### The transverse speed of sound, Young's modulus and Poisson's ratio of crystals of three elements

This table gathers transverse speed of sound, Young's modulus and Poisson's ratio for 13 crystals of three elements. All of them came from PET-OMat-S calculations run in UPET 0.3.1.

| crystal | transverse speed of sound (km/s) | Young's modulus (GPa) | Poisson's ratio |
|---|---|---|---|
| Cu3Ag3Sn2 (Amm2) | 1.41 | 50.1 | 0.40 |
| ZrTi3Re8 (P3m1) | 1.98 | 156.3 | 0.40 |
| Zr3Ge3N8 (R-3m) | 3.32 | 173.0 | 0.34 |
| Fe2CoNi2 (R3m) | 2.66 | 161.7 | 0.34 |
| W5MoN6 (P-6m2) | 3.02 | 358.9 | 0.33 |
| TiWO5 (Pmn2_1) | 3.30 | 160.8 | 0.33 |
| Nb4VN5 (C2/m) | 3.72 | 281.4 | 0.33 |
| Mn2PdPt (Pmmm) | 2.11 | 132.5 | 0.32 |
| NiCuRu (P3m1) | 3.03 | 238.9 | 0.30 |
| NiRuSi2 (Pmn2_1) | 3.73 | 247.8 | 0.28 |
| Co2NiRh (P3m1) | 3.17 | 252.3 | 0.28 |
| Co5RhMo2 (Amm2) | 3.41 | 304.2 | 0.28 |
| W3Mo2Si10 (C2/m) | 4.39 | 382.8 | 0.20 |

The transverse speed of sound and the Young's modulus tended to go up together in this table. The tendency did not hold for Zr3Ge3N8 and W5MoN6. Although Zr3Ge3N8 had the higher transverse speed of sound, 3.32 km/s against 3.02 km/s, its Young's modulus was lower (173.0 GPa against 358.9 GPa).

A similar departure appeared when TiWO5 was set beside NiCuRu. Although the transverse speed of sound of TiWO5 was higher, at 3.30 km/s to 3.03 km/s, its Young's modulus was lower, at 160.8 GPa against 238.9 GPa. Averaged over the 3 crystals that contain molybdenum, the transverse speed of sound came to 3.61 km/s. For the others it was 2.84 km/s.